Calculated net spin moment per atom and minimum optical phonon frequency of crystals of space group P3m1

For 6 crystals of space group P3m1, the net spin moment per atom and minimum optical phonon frequency were calculated in VASP with PBE, and the table collects the results.

| crystal | net moment per atom (μB) | min. optical phonon at Γ (cm⁻¹) |
|---|---|---|
| LiCrAsCl | 0.8 | 99.8 |
| MgCoO2 | 0.8 | 122.4 |
| LiCrAsI | 0.8 | 79.9 |
| MgCo2O3 | 1.0 | 75.7 |
| GdLuO3 | 1.4 | 97.5 |
| Mn2TeSe | 2.5 | 44.4 |

On the whole, the minimum optical phonon frequency fell as the net spin moment per atom rose, though not in every case. One exception was GdLuO3: its net spin moment per atom was larger than that of LiCrAsI (1.4 μB against 0.8 μB), yet its minimum optical phonon frequency was higher (97.5 cm⁻¹ against 79.9 cm⁻¹).